This table gives band gap, electronic permittivity and formation energy for 14 crystals of space group Fm-3m. None of these values are measured. They come from PBEsol calculations carried out in the unnamed code.

<table>
<tr><th>crystal</th><th>band gap (eV)</th><th>electronic relative permittivity</th><th>formation energy (eV/atom)</th></tr>
<tr><td>PbF3</td><td>1.8</td><td>3.14</td><td>-2.091</td></tr>
<tr><td>Ba2TiSiO6</td><td>2.4</td><td>5.60</td><td>-3.002</td></tr>
<tr><td>SnF3</td><td>2.7</td><td>2.67</td><td>-2.409</td></tr>
<tr><td>Sr2NbAlO6</td><td>3.1</td><td>4.64</td><td>-3.104</td></tr>
<tr><td>Sr2LaNbO6</td><td>3.1</td><td>4.67</td><td>-2.949</td></tr>
<tr><td>Sr2NbGaO6</td><td>3.4</td><td>4.79</td><td>-2.791</td></tr>
<tr><td>GeF3</td><td>3.5</td><td>2.59</td><td>-2.282</td></tr>
<tr><td>Sr2NbInO6</td><td>3.7</td><td>4.66</td><td>-2.653</td></tr>
<tr><td>Sr2HfSnO6</td><td>4.0</td><td>4.27</td><td>-2.849</td></tr>
<tr><td>SiF3</td><td>4.1</td><td>2.42</td><td>-2.609</td></tr>
<tr><td>Tl2SiF6</td><td>4.8</td><td>2.67</td><td>-2.646</td></tr>
<tr><td>CaTiF6</td><td>4.9</td><td>2.15</td><td>-3.661</td></tr>
<tr><td>Cs2GeF6</td><td>6.3</td><td>2.11</td><td>-2.811</td></tr>
<tr><td>CaZrF6</td><td>7.0</td><td>1.99</td><td>-3.846</td></tr>
</table>

Ba2TiSiO6 has the highest electronic permittivity in the table (5.60), and CaZrF6 the lowest (1.99). Crystals with a larger band gap mostly have a lower electronic permittivity, though this is a tendency and not a strict rule. Sr2NbGaO6 and PbF3 go against this trend. Sr2NbGaO6 has the larger band gap of the two (3.4 eV against 1.8 eV), yet its electronic permittivity (4.79) is higher than that of PbF3 (3.14). Sr2NbInO6 and SnF3 do not follow the tendency either. Although the band gap of Sr2NbInO6 is larger (3.7 eV versus 2.7 eV), Sr2NbInO6 has an electronic permittivity that is higher than that of SnF3, 4.66 versus 2.67. The 8 crystals that contain fluorine have a mean electronic permittivity of 2.47, compared with 4.77 for the others. The series SiF3 2.42, GeF3 2.59, SnF3 2.67, PbF3 3.14 replaces one element by the next one down its group each time. The electronic permittivity goes up at each step.